# Computed electron affinity and minimum direct gap for films with (110) faces

For 7 films with (110) faces, the electron affinity and minimum direct gap were calculated with SCAN using VASP, and the results are collected in the table below. The crystal structures used in these calculations had previously been relaxed with LDA.

| crystal | crystal structure | film | electron affinity (eV) | minimum direct gap (eV) |
|---|---|---|---|---|
| CdO(110) | – | 14 Å, Cd at the surface | 5.46 | 0.5 |
| MgCd3O4(110) | – | 14 Å, Mg at the surface | 4.66 | 0.7 |
| GaSb(110) | zinc blende | 12.8 Å | 4.08 | 0.8 |
| ZnSnSb2(110) | I-42d | 4.4 Å | 4.40 | 0.9 |
| BP(110) | zinc blende | 9.5 Å | 5.08 | 1.7 |
| AlAgTe2(110) | I-42d | 13.2 Å | 3.90 | 1.8 |
| Ta2O5(110) | Cmmm | 11.0 Å | 3.97 | 3.3 |

Of the crystals in the table, CdO(110) has the largest electron affinity (5.46 eV) and AlAgTe2(110) the smallest (3.90 eV). In most cases, a larger minimum direct gap is accompanied by a smaller electron affinity. The tendency does not hold for BP(110) and GaSb(110). The minimum direct gap is 1.7 eV for BP(110) and 0.8 eV for GaSb(110), but the electron affinity of BP(110), 5.08 eV, is larger than the 4.08 eV of GaSb(110).